# Table of surface energy, density of states near the Fermi level and work function for films that contain scandium

This table summarises the surface energy, density of states near the Fermi level and work function of 12 films that contain scandium. Each value comes from a PBE calculation run in SIESTA 5.4.2.

| crystal | crystal structure | film | surface energy (J/m²) | DOS within 0.2 eV of the Fermi level (states/eV per atom) | work function (eV) |
|---|---|---|---|---|---|
| ScBN2(001) | C2/m | 9.9 Å | 0.53 | 0.133 | 4.34 |
| ScCuP2(100) | P4/nmm | 7.2 Å | 1.45 | 0.338 | 4.12 |
| Sc2Te2Se(11-20) | P-6m2 | 6.5 Å | 0.59 | 0.391 | 4.06 |
| ScNiSi(010) | Pnma | 4.0 Å | 1.95 | 0.565 | 3.45 |
| Sc2CN(110) | P4/mmm | 4.6 Å | 1.29 | 0.574 | 3.85 |
| ScNi2Si2(100) | I4/mmm | 3.8 Å | 1.94 | 0.692 | 4.22 |
| ScV2BrN2(11-20) | P-6m2 | 7.8 Å | 0.65 | 0.770 | 3.37 |
| ScNbSi4(010) | Amm2 | 5.5 Å | 1.90 | 0.812 | 4.11 |
| ScRu(110) | CsCl type | 13.6 Å | 1.93 | 0.879 | 3.70 |
| Sc2Co(101) | I4/mcm | 4.2 Å | 1.43 | 1.107 | 2.49 |
| ScHf3(0001) | P6_3/mmc | 10.1 Å | 1.78 | 1.323 | 3.60 |
| LaScSi(100) | I4/mmm | 8.7 Å | 1.23 | 1.459 | 2.08 |

As a rule, though not in every case, the density of states near the Fermi level is lower where the work function is larger. Compare ScNbSi4(010) with ScNiSi(010): the former has the larger work function, at 4.11 eV against 3.45 eV, but its density of states near the Fermi level of 0.812 states/eV per atom is higher than the 0.565 states/eV per atom of ScNiSi(010). The comparison of ScNi2Si2(100) with Sc2Te2Se(11-20) also runs counter to the trend. With 4.22 eV, ScNi2Si2(100) has the larger work function (the value for Sc2Te2Se(11-20) is 4.06 eV), but its density of states near the Fermi level of 0.692 states/eV per atom is higher than the 0.391 states/eV per atom obtained for Sc2Te2Se(11-20). The largest work function in the table belongs to ScBN2(001), at 4.34 eV, and the smallest to LaScSi(100), at 2.08 eV.